**Lattice parameter a and density of crystals of space group Pmm2 that contain selenium: calculated values**

The table lists the lattice parameter a and density of 13 crystals of space group Pmm2 that contain selenium, as calculated with PET-MAD-S 1.6 in UPET. It should be kept in mind that the mean atomic mass is given by the formula alone.

| crystal | a (Å) | mean atomic mass (u) | density (g/cm³) |
|---|---|---|---|
| Mg3ZnSeS3 | 4.00 | 39.18 | 2.9 |
| TiZnSeC | 3.48 | 51.06 | 4.9 |
| Ti2ZnCdSe2C2 | 3.50 | 56.94 | 5.1 |
| Ge2SeS | 3.82 | 64.07 | 4.8 |
| MoTeSe6 | 4.27 | 87.17 | 4.3 |
| Cd4TeSe2S | 4.36 | 95.91 | 5.4 |
| ZnCdTeSe | 4.27 | 96.09 | 5.6 |
| Sn4Te2SeS | 4.31 | 105.13 | 5.9 |
| CsInTeSe | 4.26 | 113.58 | 4.4 |
| SnPbSe2 | 4.29 | 120.96 | 6.9 |
| Cd2Hg2Te2SeS | 4.46 | 124.03 | 6.6 |
| CdHgTeSe | 4.51 | 129.89 | 6.7 |
| Pb2SeS | 4.30 | 131.36 | 7.7 |

Where the mean atomic mass is higher, the lattice parameter a is mostly larger too. Against the trend, a higher mean atomic mass is found for CsInTeSe than for Cd4TeSe2S (113.58 u and 95.91 u), whereas the lattice parameter a of CsInTeSe is smaller: 4.26 Å, compared with 4.36 Å. For CdHgTeSe a lattice parameter a of 4.51 Å was obtained, the largest in the set, and for TiZnSeC one of 3.48 Å, the smallest.